We calculated mean nearest-neighbour distance and formation energy for 11 crystals that contain gallium. The method was PET-OMat-S. The program was UPET. The results are listed below.

```
crystal,mean nearest-neighbour distance (Å),formation energy (eV/atom)
GaAu (Cmmm),2.66,-0.12
Al2GaAs3 (Cmcm),2.50,-0.14
GaInAsP (Cm),2.47,-0.28
GaP (R-3m),2.31,-0.29
GaIr (Pnma),2.54,-0.30
Ga6PN5 (P3m1),2.00,-0.37
Ti3Ga2Pd3B (Amm2),2.46,-0.47
AlGa5N6 (P31m),1.94,-0.68
AlGa2N3 (P3m1),1.93,-0.83
Sc2GaInN4 (Cmmm),2.21,-0.86
YAl3Ga2N6 (Cm),1.94,-1.05
```

The mean nearest-neighbour distance ranges from 1.93 Å for AlGa2N3 to 2.66 Å for GaAu. Crystals with a larger mean nearest-neighbour distance mostly have a higher formation energy as well. GaIr and GaInAsP run against this tendency. The mean nearest-neighbour distance of GaIr is larger, at 2.54 Å against 2.47 Å. Yet its formation energy is lower, at −0.30 eV/atom against −0.28 eV/atom.